Calculations with optB88-vdW in SIESTA 5.4.2 gave the mean nearest-neighbour distance and band gap shown below for 10 crystals of space group R3m that contain selenium. The mean atomic mass is given for reference. It comes from the formula, not from the calculations.

| crystal | mean atomic mass (u) | mean nearest-neighbour distance (Å) | band gap (eV) |
|---|---|---|---|
| Cu5Se2S3 | 57.19 | 2.29 | 0.00 |
| VCu3Se3S | 63.82 | 2.32 | 0.83 |
| GaSe | 74.35 | 2.50 | 0.50 |
| Cd5Se2S3 | 81.62 | 2.59 | 0.68 |
| ZnCdSe2 | 83.93 | 2.55 | 0.59 |
| Sc4Ge2Te5Se3 | 85.71 | 2.77 | 0.00 |
| CdSiTe2Se | 94.93 | 2.82 | 0.00 |
| CdHgSeS | 106.01 | 2.60 | 0.00 |
| ScBiTeSe2 | 107.90 | 2.86 | 0.91 |
| Ge2Bi4Te5Se3 | 132.58 | 3.01 | 0.00 |

The extremes of mean nearest-neighbour distance are 3.01 Å for Ge2Bi4Te5Se3 and 2.29 Å for Cu5Se2S3. Sorting by mean nearest-neighbour distance shows a tendency: a larger mean nearest-neighbour distance is usually paired with a higher mean atomic mass. The tendency does not hold for Cd5Se2S3 and ZnCdSe2. Although Cd5Se2S3 has the larger mean nearest-neighbour distance, 2.59 Å against 2.55 Å, its mean atomic mass of 81.62 u is lower than the 83.93 u of ZnCdSe2.